We collect here the distance to the site's neighbours and density of states near the Fermi level of 9 aluminium-doped crystals. r2SCAN calculations in the unnamed plane-wave code provide every value.

```
crystal,crystal structure,defect,mean distance to neighbours (Å),DOS within 0.4 eV of the Fermi level (states/eV per atom)
GeSn,Imm2,"Al-doped, cell of 30 atoms",2.51,0.11
ZrTiSi2,Pmc2_1,"Al-doped, cell of 32 atoms",2.69,0.36
Nb3Si,Pm-3n,"Al-doped, cell of 32 atoms",2.90,1.04
Pt2Bi3Sb,R-3,"Al-doped, cell of 24 atoms",2.70,0.38
Ru,hcp,"Al-doped, cell of 36 atoms",2.70,0.81
Si3Ge2SnC2,P3m1,"Al-doped, cell of 32 atoms",2.29,0.07
In2Pt,antifluorite,"Al-doped, cell of 24 atoms",2.85,0.36
Nb2GaC,P6_3/mmc,"Al-doped, cell of 32 atoms",2.99,0.38
TaSn2,I4/mcm,"Al-doped, cell of 24 atoms",3.37,0.46
```

Of all entries, Al-doped Nb3Si shows the highest density of states near the Fermi level (1.04 states/eV per atom), while Al-doped Si3Ge2SnC2 shows the lowest (0.07 states/eV per atom). The table shows a tendency for the density of states near the Fermi level to increase along with the distance to the site's neighbours. Compare Al-doped Nb2GaC with Al-doped Ru: the distance to the site's neighbours of Al-doped Nb2GaC, 2.99 Å, exceeds that of Al-doped Ru, 2.70 Å, yet the density of states near the Fermi level of Al-doped Nb2GaC, 0.38 states/eV per atom, is lower than the 0.81 states/eV per atom of Al-doped Ru. For Al-doped ZrTiSi2 the distance to the site's neighbours is 2.69 Å and for Al-doped Ru it is 2.70 Å, almost the same, but the density of states near the Fermi level reaches 0.36 states/eV per atom and 0.81 states/eV per atom respectively.